## Results for point defects in crystals that contain indium: change in volume per atom and distance to the site's neighbours

Using the unnamed code with PBE+D3(BJ), I calculated the change in volume per atom and distance to the site's neighbours of 7 point defects in crystals that contain indium, as listed below.

```
crystal	crystal structure	defect	change in volume (%)	mean distance to neighbours (Å)
In4Se3S	P3m1	Bi-doped, cell of 32 atoms	1.3	2.919
InTe	R3m	As-doped, cell of 28 atoms	-2.1	2.635
GaIn3Se4	P3m1	Si-doped, cell of 32 atoms	-0.2	2.446
Ga3InTe2Se2	P3m1	I-doped, cell of 32 atoms	0.3	2.953
Ga3InSe3S	P3m1	As-doped, cell of 32 atoms	-0.7	2.416
Ga2In2Se3S	P3m1	25% Pb	0.2	2.817
InSbTe2S	R3m	Bi-doped, cell of 35 atoms	0.2	3.121
```

Bi-doped InSbTe2S had the largest distance to the site's neighbours in the table (3.121 Å), and As-doped Ga3InSe3S had the smallest distance to the site's neighbours (2.416 Å). Crystals with a larger distance to the site's neighbours mostly had a larger change in volume per atom as well. Bi-doped InSbTe2S and Bi-doped In4Se3S did not fit this. The distance to the site's neighbours of Bi-doped InSbTe2S was larger (3.121 Å against 2.919 Å), but its change in volume per atom was smaller, 0.2 % against 1.3 %. Taking only the 3 crystals that contain tellurium, I got a mean distance to the site's neighbours of 2.903 Å. The others gave a mean of 2.650 Å.